For a first look at crystals that contain aluminium, the table shows the longitudinal speed of sound and heat capacity at 300 K of 9 of them, as calculated with PBEsol in VASP 6.6.1.

| crystal | structure | longitudinal speed of sound (km/s) | isobaric heat capacity at 300 K (J/(K·mol of atoms)) |
|---|---|---|---|
| AlIn3Sb4 | P-43m | 3.70 | 24 |
| Al2Cu | antifluorite | 6.63 | 23 |
| Ba3Al3Si2GeH3 | R3 | 5.03 | 19 |
| AlHO2 | Pmn2_1 | 10.34 | 13 |
| Be2AlRh3 | P-3m1 | 6.61 | 22 |
| Al2CuAu | P2/m | 4.36 | 24 |
| AlIn3Sb4 | P-4m2 | 3.71 | 24 |
| BeAl2Rh3 | P-3m1 | 6.70 | 22 |
| TaAl | Cmmm | 4.99 | 23 |

There is a tendency here: a higher longitudinal speed of sound usually goes along with a lower heat capacity at 300 K. Here is one case that does not fit: the longitudinal speed of sound is 6.63 km/s for Al2Cu and 5.03 km/s for Ba3Al3Si2GeH3, while the heat capacity at 300 K is 23 J/(K·mol of atoms) for Al2Cu and 19 J/(K·mol of atoms) for Ba3Al3Si2GeH3, so Al2Cu has the higher heat capacity at 300 K of the two. The highest longitudinal speed of sound belongs to AlHO2 (10.34 km/s), and the lowest to AlIn3Sb4 (P-43m) (3.70 km/s).